Elastic constant C12, density, elastic constant C13 and elastic constant C33 for crystals of two elements

Each row is one of 8 crystals of two elements. The columns hold elastic constant C12, density, elastic constant C13 and elastic constant C33. The values come from PBEsol+D3 calculations run in SIESTA.

```
crystal            C12 (GPa)  density (g/cm³)  C13 (GPa)  C33 (GPa)
MgI2 (CdI2 type)          16             4.64          9         28
MgCl2 (CdI2 type)         19             2.43         10         31
MgBr2 (CdI2 type)         19             3.95         11         34
InTe (P6_3/mmc)           20             5.78         17         50
InSe (P6_3/mmc)           24             5.54         16         50
MgTe (wurtzite)           35             3.83         29         54
ZnS (wurtzite)            76             4.32         65        171
ZnO (P4_2/mnm)           121             5.57        141        244
```

The elastic constants C33 mostly follow the elastic constants C12. A crystal with a higher elastic constant C12 usually has a higher elastic constant C33. The elastic constant C12 ranges from 16 GPa for MgI2 to 121 GPa for ZnO.